## Crystals of space group P6_3mc, calculated formation energy and band gap

Calculations with PBEsol in VASP gave formation energy and band gap for 17 crystals of space group P6_3mc, as tabulated below.

| crystal | formation energy (eV/atom) | band gap (eV) |
|---|---|---|
| LiAlPI | -0.163 | 0.00 |
| HfSiO4 | -3.118 | 4.92 |
| VAlO4 | -2.682 | 3.37 |
| Ga3PN2 | -0.317 | 0.00 |
| RbCdI3 | -1.089 | 1.77 |
| AlNO4 | -0.908 | 4.56 |
| RbCdCl3 | -1.485 | 3.45 |
| SiPb6O8 | -1.502 | 2.28 |
| MnFe4W | 0.000 | 0.00 |
| CdCo2O3 | -0.701 | 0.00 |
| In3As2P | -0.182 | 0.00 |
| BaNiO3 | -1.807 | 1.03 |
| Ga5C3N | 0.282 | 0.32 |
| RbCdBr3 | -1.346 | 2.68 |
| ZrHfMn4 | -0.269 | 0.00 |
| ZnTlGe | 0.232 | 0.00 |
| CdSe | -0.559 | 0.48 |

Ga5C3N has the highest formation energy, 0.282 eV/atom, and HfSiO4 the lowest, -3.118 eV/atom. Crystals with a larger band gap mostly have a lower formation energy.

AlNO4 and BaNiO3 run against this tendency. AlNO4 has the larger band gap, 4.56 eV against 1.03 eV, yet its formation energy is higher: -0.908 eV/atom against -1.807 eV/atom. The same deviation appears for Ga5C3N and Ga3PN2. With 0.32 eV against 0.00 eV, the band gap of Ga5C3N is larger. Its formation energy, 0.282 eV/atom, is nevertheless higher than that of Ga3PN2, -0.317 eV/atom. The 6 crystals that contain oxygen have a mean formation energy of -1.786 eV/atom. The others average -0.445 eV/atom.

With PBEsol, calculated band gaps tend to fall below measured values.